### Films with (010) faces, calculated work function and density of states near the Fermi level

This table holds calculated work function and density of states near the Fermi level for 12 films with (010) faces. The method is LDA, and the program is Quantum ESPRESSO 7.5. Before these calculations, each structure was relaxed with PBEsol.

```json
[
  {"crystal": "FeNiPd(010)", "crystal structure": "Imm2", "film": "8.8 Å", "work function (eV)": 4.95, "DOS within 0.2 eV of the Fermi level (states/eV per atom)": 1.091},
  {"crystal": "TaW2Mo(010)", "crystal structure": "Cmm2", "film": "4.5 Å", "work function (eV)": 4.85, "DOS within 0.2 eV of the Fermi level (states/eV per atom)": 1.014},
  {"crystal": "TaNbAsP(010)", "crystal structure": "Imm2", "film": "5.1 Å", "work function (eV)": 4.73, "DOS within 0.2 eV of the Fermi level (states/eV per atom)": 0.905},
  {"crystal": "NbPt2(010)", "crystal structure": "Immm", "film": "9.9 Å", "work function (eV)": 5.02, "DOS within 0.2 eV of the Fermi level (states/eV per atom)": 0.834},
  {"crystal": "HfTiGe2(010)", "crystal structure": "Amm2", "film": "7.6 Å", "work function (eV)": 4.12, "DOS within 0.2 eV of the Fermi level (states/eV per atom)": 0.777},
  {"crystal": "Ti2Al3Ir(010)", "crystal structure": "–", "film": "12 Å, Ir at the surface", "work function (eV)": 4.43, "DOS within 0.2 eV of the Fermi level (states/eV per atom)": 0.770},
  {"crystal": "Ti2SiGe(010)", "crystal structure": "–", "film": "7 Å, Ge at the surface", "work function (eV)": 4.24, "DOS within 0.2 eV of the Fermi level (states/eV per atom)": 0.756},
  {"crystal": "TiSi(010)", "crystal structure": "Cmmm", "film": "10.3 Å", "work function (eV)": 3.92, "DOS within 0.2 eV of the Fermi level (states/eV per atom)": 0.732},
  {"crystal": "NiPtSi2(010)", "crystal structure": "–", "film": "12 Å, Pt at the surface", "work function (eV)": 5.00, "DOS within 0.2 eV of the Fermi level (states/eV per atom)": 0.488},
  {"crystal": "AlBAsN(010)", "crystal structure": "Cm", "film": "3.9 Å", "work function (eV)": 4.46, "DOS within 0.2 eV of the Fermi level (states/eV per atom)": 0.441},
  {"crystal": "TaNb2CN2(010)", "crystal structure": "Imm2", "film": "8.8 Å", "work function (eV)": 3.58, "DOS within 0.2 eV of the Fermi level (states/eV per atom)": 0.439},
  {"crystal": "NiPdSi2(010)", "crystal structure": "Pmn2_1", "film": "16.1 Å", "work function (eV)": 5.02, "DOS within 0.2 eV of the Fermi level (states/eV per atom)": 0.394}
]
```

Averaged over the 3 crystals that contain nickel, the work function is 4.99 eV. Over the remaining crystals it is 4.37 eV. Here density of states near the Fermi level says little about work function.